Volume per atom and band gap of crystals that contain oxygen

Below are the volume per atom and band gap of 10 crystals that contain oxygen. All values were calculated with PBEsol, using Quantum ESPRESSO.

| crystal | structure | volume per atom (Å³) | band gap (eV) |
|---|---|---|---|
| CaZn3O4 | R-3m | 10.536 | 1.63 |
| HfTi3O8 | P2 | 10.641 | 2.77 |
| Sc2O3 | P-3m1 | 10.807 | 3.45 |
| Na3NbO8 | I-42m | 12.397 | 2.78 |
| Ta3NbO10 | Cm | 13.789 | 1.91 |
| BaGeO3 | P6_3/mmc | 13.899 | 3.65 |
| Au6SbAsO8 | P23 | 14.358 | 0.00 |
| ZnSO4 | I-4 | 15.000 | 4.67 |
| BaGa2Si2O8 | P-3 | 15.182 | 4.23 |
| SnPbSeO2 | I4mm | 17.499 | 0.00 |

Between the band gap and the volume per atom there is no clear relation in this data. The largest volume per atom belongs to SnPbSeO2 (17.499 Å³), the smallest volume per atom to CaZn3O4 (10.536 Å³).